Listed below are 8 crystals of three elements with their electron–phonon coupling constant and elastic constant C11, all calculated in the unnamed plane-wave code with PBEsol.

| crystal | structure | electron–phonon coupling λ | C11 (GPa) |
|---|---|---|---|
| Ru2WMo | P4/mmm | 0.9 | 540.8 |
| HfTi2N3 | I4/mmm | 0.8 | 536.5 |
| TiGaRu2 | P4/mmm | 0.3 | 352.3 |
| Nb2SnC | P6_3/mmc | 0.4 | 282.5 |
| ZrPtGe2 | P4/nmm | 0.6 | 228.0 |
| ZrTaSi2 | P4/mmm | 0.7 | 219.0 |
| Sc2ZnGa | P4/mmm | 0.2 | 174.7 |
| In4NiAg | P4/mmm | 0.3 | 114.1 |

At 0.9, the electron–phonon coupling constant of Ru2WMo is the largest in the table. That of Sc2ZnGa, at 0.2, is the smallest. A higher elastic constant C11 mostly goes with a larger electron–phonon coupling constant. TiGaRu2 has a higher elastic constant C11 than ZrTaSi2 (352.3 GPa against 219.0 GPa). Its electron–phonon coupling constant, at 0.3, is nevertheless smaller than the 0.7 of ZrTaSi2.